## Crystals that contain nitrogen: band gap, effective electron mass and effective hole mass

The rows hold 7 crystals that contain nitrogen. Their band gap, effective electron mass and effective hole mass are calculated values, obtained with LDA in SIESTA 5.4.2. The structures were relaxed beforehand with PBEsol. Mean atomic mass comes from the formula alone, not from the calculations.

```
crystal,band gap (eV),electron mass (mₑ),hole mass (mₑ),mean atomic mass (u)
Y4GaN5 (R-3m),0.43,0.248,0.50,49.5
Al2Ga3BN6 (Cm),3.19,0.290,0.78,29.8
Al5GaN6 (P31m),3.97,0.328,0.62,24.1
Si3Ge3N8 (Imm2),1.97,0.366,0.74,29.6
AlBN2 (P3m1),4.05,0.493,0.85,16.5
Si3N4 (P6_3/m),3.99,0.494,0.98,20.0
Sc2Si3N4O3 (P-42_1m),2.30,1.081,1.82,23.2
```

- Crystals with a larger effective hole mass tend to have a larger effective electron mass.
- Al2Ga3BN6 breaks the tendency. With 0.78 mₑ, its effective hole mass is larger than the 0.62 mₑ of Al5GaN6. Its effective electron mass of 0.290 mₑ is smaller than the 0.328 mₑ of Al5GaN6.
- Of the crystals, 3 contain silicon. Their mean effective hole mass is 1.18 mₑ, against 0.69 mₑ for the others.